The table below listed the electron affinity, ionisation energy and minimum direct gap of 6 films with (100) faces that contain oxygen, all calculated with LDA in SIESTA 5.4.2. The structures used here had first been relaxed with a different method, PBEsol.

\begin{tabular}{lrrrrr}
\hline
crystal & crystal structure & film & electron affinity (eV) & ionisation energy (eV) & minimum direct gap (eV) \\
\hline
Mg3Zn2O5(100) & C2/m & 4.3 Å & 4.07 & 4.27 & 0.21 \\
Sr2ScVO6(100) & I4/m & 8.3 Å & 4.48 & 6.06 & 1.64 \\
ZrO2(100) & P4\_2/nmc & 7.2 Å & 2.77 & 6.12 & 3.40 \\
MgSiO3(100) & C2/m & 5.2 Å & 3.85 & 6.61 & 2.79 \\
Al2O3(100) & C2/m & 11.5 Å & 2.96 & 7.34 & 4.49 \\
SiO2(100) & Pna2\_1 & 5.1 Å & 2.90 & 8.73 & 5.83 \\
\hline
\end{tabular}

In this set, the ionisation energy ranged from 4.27 eV for Mg3Zn2O5(100) to 8.73 eV for SiO2(100). As a rule, though not without exceptions, the crystals with the larger minimum direct gap were also those with the higher ionisation energy. One exception was ZrO2(100). Its minimum direct gap of 3.40 eV was larger than the 2.79 eV of MgSiO3(100), but its ionisation energy of 6.12 eV was lower than the 6.61 eV of MgSiO3(100).